A comparison of work function and mean nearest-neighbour distance for films with (11-20) faces

Using PBEsol in GPAW, the work function and mean nearest-neighbour distance were calculated for 8 films with (11-20) faces, and these values make up the table below.

```
crystal        crystal structure                    film  work function (eV)  mean nearest-neighbour distance (Å)
TaNbC2(11-20)              P-6m2                   4.5 Å               3.982                               2.0946
HfWC(11-20)                    –  8 Å, Hf at the surface               3.556                               2.1005
RhRu(11-20)              WC type                   5.4 Å               4.684                               2.5498
MoC(11-20)               WC type                   5.8 Å               4.324                               2.0775
Li3Sc2(11-20)                  –  8 Å, Sc at the surface               3.197                               2.9838
AlNiCu(11-20)               P3m1                   6.6 Å               4.500                               2.3911
BaSn5(11-20)                   –  8 Å, Sn at the surface               3.730                               3.1592
Ti(11-20)                 P6/mmm                   9.0 Å               4.471                               2.6357
```

At 4.684 eV, the work function of RhRu(11-20) is the largest in the table, whereas Li3Sc2(11-20) has the smallest work function, with 3.197 eV. Comparing the mean nearest-neighbour distance with the work function, no clear relation between the two can be seen for these crystals. The crystals HfWC(11-20) and MoC(11-20) show that a similar mean nearest-neighbour distance does not mean a similar work function, since their mean nearest-neighbour distance values are 2.1005 Å and 2.0775 Å but their work function values are 3.556 eV and 4.324 eV.